Summary of density, lattice parameter c and volume per atom for crystals of the CdI2 type

Calculated values of density, lattice parameter c and volume per atom are given below for 7 crystals of the CdI2 type. All were obtained with SCAN+rVV10 in VASP.

| crystal | density (g/cm³) | c (Å) | volume per atom (Å³) |
|---|---|---|---|
| NiO2 | 5.163 | 4.38 | 9.72 |
| PdO2 | 6.902 | 4.14 | 11.10 |
| PtO2 | 11.112 | 4.03 | 11.31 |
| PtS2 | 7.593 | 5.25 | 18.89 |
| CoCl2 | 3.515 | 5.69 | 20.44 |
| SnS2 | 4.389 | 5.96 | 23.06 |
| VTe2 | 6.644 | 6.49 | 25.51 |

Of the crystals listed, VTe2 has the largest volume per atom, at 25.51 Å³, and NiO2 the smallest, at 9.72 Å³. A general tendency is seen: as the volume per atom becomes larger, the lattice parameter c mostly becomes larger too.

An exception is seen for PtO2 and NiO2: PtO2 has the larger volume per atom of the two (11.31 Å³ against 9.72 Å³), yet its lattice parameter c is smaller (4.03 Å against 4.38 Å). Each step down the group raises the volume per atom, as the series NiO2 9.72 Å³, PdO2 11.10 Å³, PtO2 11.31 Å³ shows. If the table is divided, the 3 crystals that contain oxygen give a mean volume per atom of 10.71 Å³, and the others give 21.98 Å³.